**Effective electron mass, effective hole mass and band gap for crystals that contain sulfur, as calculated**

Calculations with HISS in the unnamed code give the effective electron mass, effective hole mass and band gap for the 8 crystals that contain sulfur in the table below. Before these calculations, the structures were relaxed with a different method, HSE06. The mean atomic mass is not a result of the calculations. It follows directly from the formula of each crystal.

```
crystal             mean atomic mass (u)  electron mass (mₑ)  hole mass (mₑ)  band gap (eV)
SiS2 (C222_1)                      30.74                0.77            1.34           4.24
GaAg2BS4 (I-4)                     53.06                0.24            0.81           3.38
ZnAlPS (R3m)                       38.85                0.35            0.38           3.37
BeAg2SnS4 (I-4)                    58.96                0.25            0.73           2.66
Zn2Cd2SeS3 (R3m)                   66.34                0.18            0.41           2.62
Ag2GeTeS2 (Imm2)                   80.02                0.17            0.32           1.39
Cd3Hg2SeS4 (I-4m2)                 94.56                0.13            0.35           1.38
CdHg2Se2S (Cmc2_1)                117.27                0.08            0.21           0.97
```

The effective hole mass ranges from 0.21 mₑ for CdHg2Se2S up to 1.34 mₑ for SiS2. In most of the table, the effective hole mass grows with the band gap, so that a larger band gap tends to come with a larger effective hole mass. ZnAlPS and BeAg2SnS4 go against this. Although ZnAlPS has the larger band gap of the two (3.37 eV and 2.66 eV), its effective hole mass of 0.38 mₑ is smaller than the 0.73 mₑ of BeAg2SnS4. Averaged over the 3 crystals that contain selenium, the effective hole mass is 0.32 mₑ, compared with 0.72 mₑ for the remaining crystals.